Calculated densities of states near the Fermi level for crystals of space group P-3m1

What you see in the table are the densities of states near the Fermi level of 13 crystals of space group P-3m1, calculated with PBEsol using Quantum ESPRESSO 7.5. These calculations use structures that were relaxed with a different method, PBE. Keep in mind that the mean atomic mass comes from the formula, not from the calculations.

| crystal | DOS within 0.2 eV of the Fermi level (states/eV per atom) | mean atomic mass (u) |
|---|---|---|
| AlMo4P2C | 0.79 | 61 |
| ZrHfIn2Si2 | 0.75 | 93 |
| NiPtSe2 | 0.67 | 103 |
| Zr2NbO6 | 0.67 | 41 |
| HfTaIn2Si2 | 0.49 | 108 |
| Co2RuSi6 | 0.37 | 43 |
| HfTi2N3 | 0.36 | 53 |
| In3Ni2 | 0.35 | 92 |
| In3Pd2 | 0.31 | 111 |
| HfCu2GeO4 | 0.30 | 55 |
| Ga3Ni2 | 0.30 | 65 |
| In3Pt2 | 0.25 | 147 |
| Al3CuPt | 0.18 | 68 |

The mean atomic mass and the density of states near the Fermi level seem unrelated for these crystals, at least in any way the table makes clear. The density of states near the Fermi level decreases steadily in In3Ni2 0.35 states/eV per atom, In3Pd2 0.31 states/eV per atom, In3Pt2 0.25 states/eV per atom, where one element steps down its group in the periodic table. ZrHfIn2Si2 (93 u) and In3Ni2 (92 u) are close in mean atomic mass. In density of states near the Fermi level they are clearly apart, at 0.75 states/eV per atom and 0.35 states/eV per atom.